**Crystals of space group C2/m that contain oxygen: effective electron mass and band gap**

For 6 crystals of space group C2/m that contain oxygen the effective electron mass and band gap were computed with vdW-DF-cx, using SIESTA, and the results are listed below. All structures used here come from an earlier relaxation with PBEsol. The average atomic mass is just a consequence of the composition, so it is not an output of the calculations.

```
crystal	electron mass (mₑ)	mean atomic mass (u)	band gap (eV)
Al4GeO8	0.41	24	3.753
SiGeO4	0.37	27	2.781
AlInCu2O4	0.48	42	0.951
TiO2	1.98	27	2.793
AlIn3Cu4O8	0.47	47	0.540
ScIn2Cu3O6	0.57	47	1.010
```

Al4GeO8 has the largest band gap, at 3.753 eV, while AlIn3Cu4O8 has the smallest, at 0.540 eV. If you compare mean atomic masses and band gaps, the crystals with the higher mean atomic masses mostly have the smaller band gaps. The trend does not hold everywhere. ScIn2Cu3O6 has a higher mean atomic mass than AlInCu2O4 (47 u vs. 42 u), and still its band gap (1.010 eV) is larger than that of AlInCu2O4 (0.951 eV). Averaged over the 3 entries that contain indium, the band gap is 0.834 eV, compared with 3.109 eV for the remaining ones.